Volume per atom and elastic constant C12 of crystals of three elements from calculation

In what follows, 10 crystals of three elements are compared by their volume per atom and elastic constant C12, all calculated with r2SCAN+D3(BJ) in GPAW.

| crystal | structure | volume per atom (Å³) | C12 (GPa) |
|---|---|---|---|
| AlBP2 | R3m | 15.87 | 47 |
| NaHgP | P6_3mc | 24.81 | 44 |
| AlBAs2 | R3m | 18.09 | 42 |
| SnSeS | P3m1 | 24.50 | 33 |
| AlGa2As3 | I-4m2 | 22.61 | 28 |
| LiInTe2 | I-42d | 32.49 | 21 |
| NaSnP | P6_3mc | 24.89 | 21 |
| In2TeSe | P3m1 | 32.35 | 21 |
| CsPbBr3 | cubic perovskite | 40.96 | 7 |
| CsPbI3 | cubic perovskite | 49.70 | 5 |

Between AlBP2 and CsPbI3 lies the full spread in volume per atom, from 15.87 Å³ to 49.70 Å³. In general, a higher elastic constant C12 goes with a smaller volume per atom, though not in every case. Against this tendency, NaHgP has a higher elastic constant C12 than AlGa2As3 (44 GPa against 28 GPa) but a larger volume per atom (24.81 Å³ against 22.61 Å³). Averaged over the 3 crystals that contain aluminium, the volume per atom comes to 18.86 Å³, while the others average 32.81 Å³.